The table below lists the lattice parameter a, Fermi velocity and density of states near the Fermi level of 12 crystals with the Heusler structure, all calculated with r2SCAN+rVV10 in VASP.

```
crystal  a (Å)  mean Fermi velocity (×10⁵ m/s)  DOS within 0.2 eV of the Fermi level (states/eV per atom)
Lu2MgTa  7.169                             1.9                                                       2.26
TiNbAl2  6.385                             3.7                                                       0.85
TiNbSi2  6.246                             3.7                                                       0.95
HfGaNi2  5.998                             3.7                                                       0.66
FeCoNi2  5.627                             3.9                                                       0.83
Lu2MgIn  7.311                             4.2                                                       0.61
Lu2MgGa  7.089                             4.5                                                       0.54
Lu2MgAl  7.149                             4.9                                                       0.50
LiPt2Sn  6.278                             8.5                                                       0.41
Li2AuPd  5.986                            11.1                                                       0.21
CuAg2Sn  6.505                            12.2                                                       0.22
LiAg2Sn  6.581                            12.5                                                       0.22
```

Among the crystals in the table, Lu2MgIn has the largest lattice parameter a, at 7.311 Å, and FeCoNi2 the smallest, at 5.627 Å. In this table, the lattice parameter a and the density of states near the Fermi level show no clear relation to each other. Little separates Lu2MgTa and Lu2MgAl in lattice parameter a (7.169 Å and 7.149 Å), but their density of states near the Fermi level clearly differs, at 2.26 states/eV per atom and 0.50 states/eV per atom respectively. Exchanging one element for its heavier neighbour in the same group does not shift the lattice parameter a consistently, as the series Lu2MgAl 7.149 Å, Lu2MgGa 7.089 Å, Lu2MgIn 7.311 Å shows.